### Computed net spin moment per atom and formation energy for crystals of space group C2/m

The table lists the net spin moment per atom and formation energy of 13 crystals of space group C2/m, calculated with PBE+U in VASP.

```
crystal       net moment per atom (μB)  formation energy (eV/atom)
Gd2Zn2P3                          2.12                      -0.874
K4FeO3                            0.50                      -1.425
Li4Mn2Cu2O7                       0.50                      -1.762
Cr4Pb2O9F2                        0.47                      -2.012
V3FeHgO10                         0.27                      -1.885
Li3VCr3O8                         0.13                      -2.401
FeNi4Ag3O8                        0.13                      -0.902
MgV4Ni3O12                        0.10                      -2.043
V4TlO10                           0.07                      -2.224
MnTl2O2F                          0.00                      -1.530
Sr2CoNi2F10                       0.00                      -3.065
Na2Nb4Mn2O13                      0.00                      -2.742
ScV4Cu3O12                        0.00                      -2.127
```

Most crystals with a higher formation energy also show a larger net spin moment per atom. An exception appears when MnTl2O2F is compared with Li3VCr3O8. With a formation energy of -1.530 eV/atom against -2.401 eV/atom, MnTl2O2F has the higher formation energy, while its net spin moment per atom (0.00 μB) is smaller than that of Li3VCr3O8 (0.13 μB). Among these crystals, the formation energy is highest for Gd2Zn2P3 (-0.874 eV/atom) and lowest for Sr2CoNi2F10 (-3.065 eV/atom).